The 20 crystals of space group P6_3/mmc in the following table were each treated with PBEsol in the unnamed code, and the table shows the calculated formation energy, electron mean free path at 300 K, Debye temperature and mean nearest-neighbour distance.

| crystal | formation energy (eV/atom) | electron mean free path at 300 K (nm) | elastic Debye temperature (K) | mean nearest-neighbour distance (Å) |
|---|---|---|---|---|
| TiMoN2 | -1.1353 | 2 | 853 | 2.1334 |
| Ti3AlC2 | -0.8465 | 12 | 792 | 2.2158 |
| Ti3AlN2 | -1.5059 | 4 | 776 | 2.1855 |
| Ti3GaN2 | -1.5342 | 3 | 694 | 2.1761 |
| OsB2 | -0.2323 | 4 | 617 | 1.9706 |
| HfNbN2 | -1.5172 | 2 | 531 | 2.2173 |
| NbNi3 | -0.3170 | 9 | 480 | 2.4930 |
| Nb2Al3Pt | -0.6891 | 16 | 480 | 2.6117 |
| V2SnC | -0.4388 | 5 | 470 | 2.2357 |
| Ti2InB | -0.4083 | 6 | 462 | 2.3968 |
| Ta2Al3Pt | -0.6226 | 14 | 420 | 2.6155 |
| Ta2Al3Ir | -0.5634 | 4 | 419 | 2.6210 |
| ZrNi2Sn | -0.5786 | 6 | 381 | 2.5968 |
| LaZnSi | -0.6651 | 3 | 379 | 2.6849 |
| Zr2HfC | -0.4731 | 8 | 378 | 2.5168 |
| ZrInNi2 | -0.4346 | 6 | 350 | 2.5682 |
| Ti2InGe | -0.2657 | 5 | 342 | 2.6015 |
| NbPt3 | -0.6728 | 7 | 327 | 2.7471 |
| Cu3Sn | -0.0228 | 15 | 313 | 2.6007 |
| LiAuGe | -0.3959 | 7 | 209 | 2.6634 |

The Debye temperature ranges from 209 K for LiAuGe to 853 K for TiMoN2. There is a general tendency for the mean nearest-neighbour distance to fall as the Debye temperature rises: a higher Debye temperature mostly goes with a smaller mean nearest-neighbour distance.

Nb2Al3Pt and Zr2HfC go against this tendency. The Debye temperature is higher for Nb2Al3Pt (480 K) than for Zr2HfC (378 K), whereas the mean nearest-neighbour distance of Nb2Al3Pt, 2.6117 Å, is larger than that of Zr2HfC, 2.5168 Å. The mean Debye temperature is 714 K among the 4 crystals that contain nitrogen and 426 K among the remainder.